### Calculated elastic constant C12 and lattice parameter a of crystals with the Heusler structure

Using SevenNet 0.13.0 at the SevenNet-l3i5 level, we obtain the elastic constant C12 and lattice parameter a for 8 crystals with the Heusler structure. The table below summarizes them.

| crystal | C12 (GPa) | a (Å) |
|---|---|---|
| AlNiRu2 | 222 | 5.9214 |
| TiTaFe2 | 175 | 6.0306 |
| MnNi2Sn | 137 | 6.0490 |
| TiAlRu2 | 138 | 6.0962 |
| CoRu2Sn | 212 | 6.1673 |
| Cr2CoPb | 114 | 6.2502 |
| NaLi2Sb | 22 | 6.8424 |
| LiAg2Bi | 56 | 6.9351 |

The table shows a general tendency for the lattice parameter a to drop as the elastic constant C12 grows. CoRu2Sn and MnNi2Sn depart from the trend. With an elastic constant C12 of 212 GPa, CoRu2Sn exceeds MnNi2Sn (137 GPa), yet the lattice parameter a of CoRu2Sn, 6.1673 Å, is larger than that of MnNi2Sn, 6.0490 Å. The elastic constant C12 spans a range from 22 GPa for NaLi2Sb to 222 GPa for AlNiRu2.